For 10 crystals that contain gallium, the table reports elastic constant C44 and elastic constant C33 as obtained from calculations with PBEsol. These calculations were carried out in the unnamed code. The column of mean atomic masses is derived from the formulas, not from the calculations.

```
crystal      structure  C44 (GPa)  C33 (GPa)  mean atomic mass (u)
Sc2GaN3          P-3m1      99.10     431.54                 33.61
MgGaInO4           R3m      67.16     238.45                 38.98
AlGa2In3P6        P31m      31.69     156.96                 58.06
CaZn3Ga           I4mm      31.12     100.37                 61.19
Ga3InAs2N2        P3m1      28.02     190.32                 62.73
Ga4SbAsP2          R3m      36.99     143.26                 67.19
YMnGa           P4/nmm      30.09     114.20                 71.19
Ga3CuP2Te2       P-4m2      44.31     102.97                 73.73
Al3GaIn2Sb6       P3m1      20.45     100.53                 92.57
Y4GaAgHg2         R-3m      25.66     127.50                116.80
```

The data show a tendency for the elastic constant C44 and the mean atomic mass to move in opposite directions. A crystal with a higher elastic constant C44 mostly has a lower mean atomic mass. One exception concerns Ga3CuP2Te2 and CaZn3Ga. Of the two, Ga3CuP2Te2 has the higher elastic constant C44, at 44.31 GPa compared with 31.12 GPa. Its mean atomic mass of 73.73 u is nevertheless higher than the 61.19 u found for CaZn3Ga.

Calculations of this kind do not show whether all of these crystals can be made. Some of them exist only on paper.